Calculations with HSE06 in the unnamed plane-wave code were carried out for 8 point defects in crystals that contain titanium. The resulting maximum atomic spin moment and substitution energy are summarized in the table.

```
crystal   crystal structure                      defect  max. spin moment of an atom (μB)  substitution energy (eV)
SrTiO3               I4/mcm  Ca-doped, cell of 40 atoms                             0.346                     8.499
TiO2               I4_1/amd  Au-doped, cell of 30 atoms                             0.425                    12.385
Sr3Ti2O7             I4/mmm   P-doped, cell of 48 atoms                             0.454                     7.868
MgTi2O5                Cmcm   P-doped, cell of 48 atoms                             0.464                     7.976
TiBi2O5              Cmc2_1   P-doped, cell of 32 atoms                             0.472                     5.492
Ti3Pb2O8               C2/m  Ga-doped, cell of 26 atoms                             0.651                     0.093
BaTiO3                  R3m  Si-doped, cell of 35 atoms                             0.722                     9.931
PbTiO3                 P4mm   C-doped, cell of 30 atoms                             0.913                     8.017
```

Values of the maximum atomic spin moment range from 0.346 μB for Ca-doped SrTiO3 to 0.913 μB for C-doped PbTiO3. Within this set, the substitution energy cannot be inferred from the maximum atomic spin moment, as no clear trend connects the two. The defects are treated as neutral, and their energies refer to atoms exchanged with the pure elements.